### Crystals of three elements: computed band gap on the k-point mesh, net spin moment per atom, formation energy and volume per atom

For 16 crystals of three elements, the band gap on the k-point mesh, net spin moment per atom, formation energy and volume per atom given here come from PBE+U calculations run in VASP. A gap below 0.1 eV counts as zero.

| crystal | structure | gap on the k-point mesh (eV) | net moment per atom (μB) | formation energy (eV/atom) | volume per atom (Å³) |
|---|---|---|---|---|---|
| Na3GdBr6 | P2_1/c | 4.11 | 0.7 | -2.014 | 31.4 |
| MgFeF5 | C2/c | 3.81 | 0.0 | -3.132 | 12.8 |
| V2MnO6 | C2/c | 1.97 | 0.6 | -2.333 | 15.0 |
| MnZnF5 | C2/c | 1.95 | 0.0 | -2.678 | 13.4 |
| Cs3VF8 | P6_3mc | 1.27 | 0.0 | -2.964 | 20.5 |
| TaCoO4 | I4_1md | 1.09 | 0.0 | -2.433 | 11.2 |
| MnCr4O7 | Cc | 1.07 | 0.0 | -2.023 | 11.3 |
| CrTl5F9 | Pmc2_1 | 0.66 | 0.1 | -2.297 | 20.2 |
| AlFe2O4 | R3m | 0.20 | 0.1 | -2.225 | 10.5 |
| MnNiF4 | P-4m2 | 0.12 | 0.0 | -2.289 | 11.9 |
| La4Eu3Pd3 | P6_3mc | 0.00 | 2.3 | -0.461 | 32.4 |
| Li4V5O12 | P-3 | 0.00 | 0.2 | -2.435 | 10.1 |
| Gd6Cu16Ge7 | Fm-3m | 0.00 | 1.0 | -0.335 | 16.4 |
| Eu6Si5C2 | Pmmn | 0.00 | 3.3 | -0.240 | 24.6 |
| Gd5Zn2Ru3 | I2_13 | 0.00 | 3.6 | -0.303 | 22.7 |
| Eu2Pt6As3 | I4_1/amd | 0.00 | 1.3 | -0.686 | 19.7 |

A larger net spin moment per atom generally goes with a higher formation energy across these crystals. Compare Li4V5O12 with MnCr4O7: the net spin moment per atom is 0.2 μB against 0.0 μB, while the formation energy is -2.435 eV/atom against -2.023 eV/atom, so the formation energy of Li4V5O12 is lower despite its larger net spin moment per atom.